## Worked example: band gaps of crystals that contain oxygen

Consider the following 8 crystals that contain oxygen. Their band gaps were calculated using CP2K at the LDA level, and the results are given in the table. It should be borne in mind that the atomic positions and cell shapes come from a prior relaxation with PBE. The mean atomic mass is not a result of the calculations. It follows directly from the chemical formula.

```
crystal,structure,mean atomic mass (u),band gap (eV)
Tl2CuPb2O6,I4/mmm,89,0.0
CrBiO3,P4mm,62,0.0
VTlO3,R3m,61,1.3
TiZnO3,R-3,32,3.0
KLaZr2O6,Pmm2,46,3.2
La2MgTiO6,P2_1/c,45,3.2
Y2O3,R-3c,45,4.3
Si2GeO6,C222,25,4.5
```

Crystals with a higher mean atomic mass tend, on the whole, to have a smaller band gap. Compare KLaZr2O6 with TiZnO3: KLaZr2O6 has the higher mean atomic mass, 46 u as against 32 u, and yet its band gap (3.2 eV) is larger than that of TiZnO3 (3.0 eV). It should be borne in mind that such calculations cannot tell us whether every one of these crystals can be made. Some exist only on paper.